I ran SevenNet-l3i5 calculations in SevenNet 0.13.0 for 7 crystals that contain iron and collected their volume per atom, Debye temperature and longitudinal speed of sound in the table below.

| crystal | structure | volume per atom (Å³) | elastic Debye temperature (K) | longitudinal speed of sound (km/s) |
|---|---|---|---|---|
| FeCoB2 | Amm2 | 7.871 | 611.2 | 7.5 |
| FeCoNi2 | Pmmm | 11.016 | 462.7 | 5.9 |
| Fe6Co5Pd | Pmmm | 11.784 | 375.9 | 5.7 |
| MnFeCoPt | Pmmm | 12.538 | 355.5 | 4.9 |
| MnFePt6 | P4/mmm | 14.911 | 296.3 | 4.3 |
| FeW3 | Fm-3m | 15.276 | 265.3 | 4.5 |
| FeGe2 | P4/mmm | 14.647 | 240.3 | 4.6 |

I see a tendency for the longitudinal speed of sound to run against the volume per atom: where the volume per atom is larger, the longitudinal speed of sound is mostly lower. Not every crystal fits. Compared with MnFePt6, FeW3 has a larger volume per atom (15.276 Å³ versus 14.911 Å³) but a higher longitudinal speed of sound (4.5 km/s versus 4.3 km/s). The 4 crystals that contain cobalt have a mean volume per atom of 10.802 Å³. For the others the mean is 14.945 Å³. The volume per atom ranges from 7.871 Å³ for FeCoB2 to 15.276 Å³ for FeW3.